The table below gives the minimum direct gap, density and lattice parameter a of 7 crystals of space group R-3m, as calculated with revPBE+D3(BJ) in VASP.

| crystal | minimum direct gap (eV) | density (g/cm³) | a (Å) |
|---|---|---|---|
| RbBiO2 | 1.69 | 7.24 | 3.6303 |
| LiBiO2 | 1.40 | 7.88 | 3.4288 |
| KBiO2 | 1.78 | 6.64 | 3.5916 |
| LiHF2 | 8.62 | 2.20 | 3.0077 |
| PbI2 | 2.27 | 6.19 | 4.5155 |
| MgZnO2 | 3.01 | 5.29 | 3.0071 |
| AgHF2 | 1.85 | 4.10 | 3.8582 |

The minimum direct gap is largest for LiHF2 (8.62 eV) and smallest for LiBiO2 (1.40 eV). The minimum direct gap and the density broadly run in opposite directions: the crystals with a larger minimum direct gap mostly have a lower density. This does not hold for PbI2 and AgHF2. The minimum direct gap of PbI2 is larger (2.27 eV against 1.85 eV), but its density is higher, at 6.19 g/cm³ against 4.10 g/cm³. The mean minimum direct gap is 1.62 eV among the 3 crystals that contain bismuth and 3.94 eV among the others.